I run PBE0@PBE calculations in GPAW 26.7.0 for 6 carbon-doped crystals, and the table shows the resulting gap between filled and empty levels and maximum atomic spin moment. Before these calculations, PBE serves to relax the crystal structures.

```
crystal   crystal structure                     defect  gap between filled and empty levels (eV)  max. spin moment of an atom (μB)
AlB2N3                 Imm2  C-doped, cell of 30 atoms                                      2.51                             0.204
Si3N4                 I-43d  C-doped, cell of 28 atoms                                      2.98                             0.222
Si5GeN8                  Cc  C-doped, cell of 28 atoms                                      2.85                             0.238
Si3Ge3N8                 R3  C-doped, cell of 28 atoms                                      3.08                             0.242
SiGe5N8                  Pm  C-doped, cell of 28 atoms                                      2.75                             0.247
Ge3N4                P6_3/m  C-doped, cell of 28 atoms                                      2.78                             0.247
```

Between the gap between filled and empty levels and the maximum atomic spin moment, this table shows no clear relation.